## Table of volume per atom and formation energy for crystals that contain tin

Values of volume per atom and formation energy are given for 12 crystals that contain tin. They were obtained from PBEsol calculations run in VASP 6.6.1.

```
crystal	structure	volume per atom (Å³)	formation energy (eV/atom)
Si4Sn3Pb9	P3m1	33.72	0.38
Sn2Pb4TeSeS4	C2	26.79	-0.46
SiGeSn2Se8	Cmm2	24.74	-0.08
HfSnSe4	I4_1/a	23.89	-0.70
AgAu4PdSn6	P3m1	21.96	-0.24
InAg3Au3Sn	P3m1	18.07	-0.09
HfSiSnO6	P1	15.50	-2.56
BaSrZrSnO6	I-4	13.92	-2.90
Sr4ZrHfSn2O12	I4/m	13.47	-2.90
KSn2BiO6	P4/mmm	13.33	-1.58
WSnO4	Cmmm	12.00	-1.73
GaAgSn2O6	R3	11.84	-1.44
```

The volume per atom ranges from 11.84 Å³ for GaAgSn2O6 to 33.72 Å³ for Si4Sn3Pb9. A larger volume per atom mostly goes with a higher formation energy in these crystals. Counter to this, BaSrZrSnO6 combines a larger volume per atom than GaAgSn2O6 (13.92 Å³ against 11.84 Å³) with a lower formation energy (-2.90 eV/atom against -1.44 eV/atom). Similar volume per atom does not imply similar formation energy: Sr4ZrHfSn2O12 and KSn2BiO6 have values of volume per atom of 13.47 Å³ and 13.33 Å³, yet values of formation energy of -2.90 eV/atom and -1.58 eV/atom. Mean volume per atom: 13.34 Å³ for the 6 crystals that contain oxygen, 24.86 Å³ for the rest.